# The net spin moment per atom, density of states near the Fermi level and work function of films with (10-10) faces as calculated

Using Quantum ESPRESSO 7.5 with PBE, the net spin moment per atom, density of states near the Fermi level and work function were calculated for 9 films with (10-10) faces, and the table below presents them side by side.

| crystal | crystal structure | film | net moment per atom (μB) | DOS within 0.2 eV of the Fermi level (states/eV per atom) | work function (eV) |
|---|---|---|---|---|---|
| Mn3Zn3Te4S2(10-10) | – | 11 Å, S at the surface | 1.08 | 0.473 | 5.203 |
| NiPt(10-10) | R-3m | 4.7 Å | 0.57 | 1.649 | 5.165 |
| Ni(10-10) | – | 9 Å, Ni at the surface | 0.69 | 1.865 | 4.949 |
| Ni2Pd(10-10) | CdI2 type | 11.4 Å | 0.59 | 1.674 | 4.871 |
| CoRu(10-10) | P-3m1 | 4.6 Å | 0.90 | 1.352 | 4.822 |
| CoCu(10-10) | NiAs type | 4.3 Å | 0.88 | 0.946 | 4.788 |
| Nb2MoN3(10-10) | – | 8 Å, Mo at the surface | 0.20 | 0.514 | 3.756 |
| Ta3V2N5(10-10) | – | 8 Å, V at the surface | 0.31 | 0.410 | 3.744 |
| Hf2CrN3(10-10) | P-3m1 | 5.5 Å | 0.15 | 0.359 | 3.514 |

Mn3Zn3Te4S2(10-10) stands out with a net spin moment per atom of 1.08 μB, the largest in the table, while the net spin moment per atom of Hf2CrN3(10-10), at 0.15 μB, is the smallest. If we order the crystals by net spin moment per atom, we see that those with a larger net spin moment per atom mostly also have a larger work function, though not in every case. Compare CoRu(10-10) with NiPt(10-10): CoRu(10-10) has the larger net spin moment per atom, 0.90 μB against 0.57 μB, while its work function of 4.822 eV is smaller than the 5.165 eV of NiPt(10-10). Among the crystals in the table, 3 contain nitrogen. Their mean net spin moment per atom is 0.22 μB, whereas the mean for the others is 0.79 μB.